### Calculated mean nearest-neighbour distance and formation energy, crystals of space group Pm

The table covers 15 crystals of space group Pm. Their mean nearest-neighbour distance and formation energy were not measured but calculated, using PBEsol as implemented in VASP. No calculation was needed for the mean atomic mass, which followed from the formula.

```
crystal        mean nearest-neighbour distance (Å)  formation energy (eV/atom)  mean atomic mass (u)
Zr2N2O                                        2.20                       −2.21                    45
BiSbP2O8                                      1.64                       −2.01                    43
MgZn3O4                                       1.97                       −1.80                    36
ZnHgSeSO8                                     1.67                       −1.03                    42
TiV3Co2Pd2Si4                                 2.35                       −0.67                    54
ZnCd3Se2S2                                    2.47                       −0.60                    78
Co2Pd2Si3Ge                                   2.31                       −0.58                    61
Ti2TaNbSi8                                    2.50                       −0.55                    50
Ni7PtSi6Ge2                                   2.30                       −0.55                    57
BaSr2Ca3Hg4                                   3.26                       −0.48                   124
TiNb5CrWC4                                    2.10                       −0.47                    66
Al2Ga4SbN5                                    1.98                       −0.39                    44
Al2Ga3InAs4P2                                 2.41                       −0.36                    62
Ga3InAs2P2                                    2.41                       −0.28                    67
AlGa7Sb3As5                                   2.49                       −0.23                    78
```

- The mean nearest-neighbour distance ranged from 1.64 Å for BiSbP2O8 to 3.26 Å for BaSr2Ca3Hg4.
- Where the mean nearest-neighbour distance was larger, the mean atomic mass was mostly higher too.
- An example that did not follow was Ti2TaNbSi8 against TiNb5CrWC4. The mean nearest-neighbour distance was 2.50 Å for Ti2TaNbSi8 and 2.10 Å for TiNb5CrWC4, yet the mean atomic mass of Ti2TaNbSi8 (50 u) was lower than that of TiNb5CrWC4 (66 u).